Lattice parameter a, minimum optical phonon frequency, maximum zone-centre phonon frequency without LO shift and band gap for crystals of space group P4mm that contain bromine

Calculated lattice parameter a, minimum optical phonon frequency, maximum zone-centre phonon frequency without LO shift and band gap for 6 crystals of space group P4mm that contain bromine are given in the table. The calculations used PBE as implemented in GPAW.

```
crystal,a (Å),min. optical phonon at Γ (cm⁻¹),"max. phonon at Γ, no LO shift (cm⁻¹)",band gap (eV)
K2Na2PBr,4.96,45,238.96,0.247
Rb2Na2PBr,5.08,43,231.12,0.233
CsTlBrCl,4.86,22,108.57,2.944
Cs2BrCl,4.29,12,134.91,4.413
NaBiBr2F2,4.10,-43,281.59,1.538
Na2Tl2PBr,4.94,-60,236.10,0.262
```

At the upper end of the lattice parameter a values is Rb2Na2PBr with 5.08 Å. At the lower end is NaBiBr2F2 with 4.10 Å. Crystals with a larger band gap tend to have a smaller lattice parameter a, although the trend is not strict.

An exception is CsTlBrCl: its band gap (2.944 eV) is larger than that of NaBiBr2F2 (1.538 eV), yet its lattice parameter a (4.86 Å) is larger than that of NaBiBr2F2 (4.10 Å). A mean lattice parameter a of 4.99 Å is found for the 3 crystals that contain phosphorus, compared with 4.42 Å for the remainder. As is conventional, the table reports imaginary frequencies with a negative sign. A structure showing one or more of them is not stable in the form considered. These results say nothing about whether all the crystals can be made, and a number of them are purely hypothetical.